This table records the calculated bulk modulus, volume per atom and band gap for 6 crystals that contain lanthanum. All calculations were done with PBEsol in the unnamed plane-wave code.

```
crystal     structure  bulk modulus (GPa)  volume per atom (Å³)  band gap (eV)
LaPt2Si2       I4/mmm               141.6                17.914           0.00
ThLaPt4Si4       Cmmm               159.4                17.726           0.00
LaS         rock salt                90.1                24.461           0.00
LaWO4            Cmmm               173.3                14.236           0.00
La2ScInO6      P2_1/c               160.1                13.496           3.69
La2ScAlO6        C2/m               178.8                11.891           3.97
```

The bulk modulus and the volume per atom mostly ran in opposite directions: crystals with a higher bulk modulus generally showed a smaller volume per atom. Comparing LaWO4 with La2ScInO6 went against the tendency: the bulk modulus of LaWO4 was higher (173.3 GPa against 160.1 GPa), yet its volume per atom was larger (14.236 Å³ against 13.496 Å³). In this set, the volume per atom was largest for LaS, with 24.461 Å³, and smallest for La2ScAlO6, with 11.891 Å³. A mean volume per atom of 13.208 Å³ was found for the 3 crystals that contain oxygen, and one of 20.034 Å³ for all others.